## Formation energy, volume per atom and density for crystals that contain aluminium

This table gives the formation energy, volume per atom and density of 17 crystals that contain aluminium. The values come from PET-MAD-S 1.6 calculations run in UPET 0.3.1. The mean atomic mass was taken from the formula, not from the calculations.

```
crystal     structure  mean atomic mass (u)  formation energy (eV/atom)  volume per atom (Å³)  density (g/cm³)
LiZnAl           P4mm                    33                      −0.012                  16.6              3.3
AlCu2Ag          P3m1                    65                      −0.061                  13.6              8.0
LiAl          WC type                    17                      −0.071                  16.1              1.7
Al3GaSb4           Pm                    80                      −0.245                  29.4              4.5
Al3GaSb3As         Cm                    74                      −0.311                  27.7              4.4
AlGaSbAs           Cm                    73                      −0.354                  25.9              4.7
AlB5P5N          P31m                    21                      −0.358                  11.8              2.9
Al4Sb2AsP          Cm                    57                      −0.423                  25.3              3.7
AlGaIn2N4        Pmm2                    48                      −0.424                  12.5              6.3
AlIn3AsP3        Aem2                    67                      −0.449                  24.9              4.5
AlGa2As2P          P1                    58                      −0.522                  22.0              4.4
Al3CuPt          P3m1                    68                      −0.670                  15.4              7.3
Al3InP2N2          Pm                    36                      −0.676                  16.2              3.7
YAlIn2N4           Cm                    50                      −0.807                  14.7              5.7
Al2GaInS6          R3                    43                      −0.951                  18.7              3.8
AlB5N6           P31m                    14                      −1.250                   6.6              3.5
YAlSe3           R-3c                    71                      −1.394                  22.9              5.1
```

The volume per atom and the mean atomic mass tend to rise together. Where the volume per atom is larger, the mean atomic mass is mostly higher too. LiZnAl and AlCu2Ag form an exception. The volume per atom of LiZnAl is 16.6 Å³, against 13.6 Å³ for AlCu2Ag. The mean atomic mass of LiZnAl is 33 u, which is lower than the 65 u of AlCu2Ag. The comparison of LiAl with AlGaIn2N4 gives another counterexample. For volume per atom, the values are 16.1 Å³ for LiAl and 12.5 Å³ for AlGaIn2N4, so the volume per atom of LiAl is larger. For mean atomic mass, the values are 17 u for LiAl and 48 u for AlGaIn2N4, so the mean atomic mass of LiAl is lower. Al3GaSb4 has the largest volume per atom, with 29.4 Å³. AlB5N6 has the smallest, with 6.6 Å³. A mean volume per atom of 27.1 Å³ holds for the 4 crystals that contain antimony. The remaining crystals give a mean of 16.3 Å³.

The calculations cover crystals that may never have been made. Some of them exist only on paper.